Here are the calculated volume per atom and band gap of 7 crystals of space group Fmm2. Method: PBE, run in SIESTA. The mean atomic mass was not computed. It is taken from each formula.

```
crystal       mean atomic mass (u)  volume per atom (Å³)  band gap (eV)
Nb4C3N                        52.7                 11.50          0.000
CdRh2GePb2                   134.2                 20.90          0.000
Ag2AuSb3                     129.7                 23.09          0.000
K2Zr2Au2PN3                   72.8                 25.12          0.710
Rb2Zr2Au2PN3                  82.0                 26.39          0.862
Cs2Zr2Au2PN3                  91.5                 27.79          1.002
Mg2Cd2Te3Se                   91.9                 33.81          1.385
```

Crystals with a larger volume per atom mostly have a larger band gap as well. The 3 crystals that contain zirconium have a mean band gap of 0.858 eV. For the others, the mean is 0.346 eV. PBE tends to overestimate volumes slightly. This makes the densities slightly too low. Some of these crystals exist only on paper. The calculations do not show whether they can all be made.